# Crystals that contain iron: calculated Debye temperature, elastic constant C44 and density

For 6 crystals that contain iron, the Debye temperature, elastic constant C44 and density were calculated with r2SCAN using GPAW, and the results are collected in the table.

```
crystal     structure  elastic Debye temperature (K)  C44 (GPa)  density (g/cm³)
TiFeTe   half-Heusler                            428      70.58             7.69
NbFeSb   half-Heusler                            411      71.62             8.63
TaFeSb   half-Heusler                            374      82.78            11.48
FePd3      Cu3Au type                            349      95.93            10.74
NbFeP    half-Heusler                            555     113.06             7.04
FeNi3      Cu3Au type                            523     148.22             8.83
```

In this set, the density was highest for TaFeSb, with 11.48 g/cm³, and lowest for NbFeP, with 7.04 g/cm³. A higher density tended to go with a lower Debye temperature in this set. The tendency did not hold for TaFeSb and FePd3. Although the density of TaFeSb was higher (11.48 g/cm³, compared with 10.74 g/cm³), its Debye temperature came out higher (374 K, compared with 349 K).